Volumes per atom of crystals that contain tin

Below are volumes per atom of 6 crystals that contain tin. None of the values is measured. They were computed in GPAW with BLYP+D4. The formula determines the mean atomic mass. No calculation was involved.

```
crystal,structure,mean atomic mass (u),volume per atom (Å³)
SnO2,rutile,50,12.31
SnS2,CdI2 type,61,22.36
SnAs,rock salt,97,24.14
SnSe2,CdI2 type,92,25.98
Sr3SnO,Pm-3m,80,27.52
SnSe,rock salt,99,29.67
```

SnSe has the largest volume per atom in the table: 29.67 Å³. SnO2 has the smallest: 12.31 Å³. Sorting by mean atomic mass roughly sorts by volume per atom too. The crystals with a higher mean atomic mass mostly show a larger volume per atom. The trend fails for SnAs and Sr3SnO. By mean atomic mass, SnAs is ahead: 97 u against 80 u. By volume per atom, the result is smaller for SnAs: 24.14 Å³ against 27.52 Å³.